Product of resistivity and mean free path, Fermi velocity, density of states near the Fermi level and Drude plasma energy for a set of crystals with the bcc structure

Calculated with PBE in FLEUR, the product of resistivity and mean free path, Fermi velocity, density of states near the Fermi level and Drude plasma energy of 8 crystals with the bcc structure are summarized in the following table. Structural relaxation had been carried out beforehand with PBEsol.

```
crystal  resistivity × mean free path (×10⁻¹⁶ Ω m²)  mean Fermi velocity (×10⁵ m/s)  DOS within 0.2 eV of the Fermi level (states/eV per atom)  Drude plasma energy (eV)
Li                                              9.4                             8.4                                                      0.480                      6.72
Mo                                              5.8                             7.9                                                      0.620                      8.84
Rb                                             24.7                             7.3                                                      0.888                      3.81
Ba                                             22.4                             4.0                                                      1.235                      3.07
Ta                                              4.1                             6.1                                                      1.306                      9.06
Nb                                              3.8                             5.8                                                      1.471                      9.44
V                                               3.4                             4.1                                                      1.716                      8.41
Ti                                              4.6                             3.1                                                      2.168                      6.16
```

The product of resistivity and mean free path ranges from 3.4 ×10⁻¹⁶ Ω m² for V to 24.7 ×10⁻¹⁶ Ω m² for Rb. Across the table, product of resistivity and mean free path and Drude plasma energy broadly move in opposite directions. Exceptions do occur. Ta has a larger product of resistivity and mean free path than V (4.1 ×10⁻¹⁶ Ω m² against 3.4 ×10⁻¹⁶ Ω m²), yet its Drude plasma energy is higher (9.06 eV against 8.41 eV).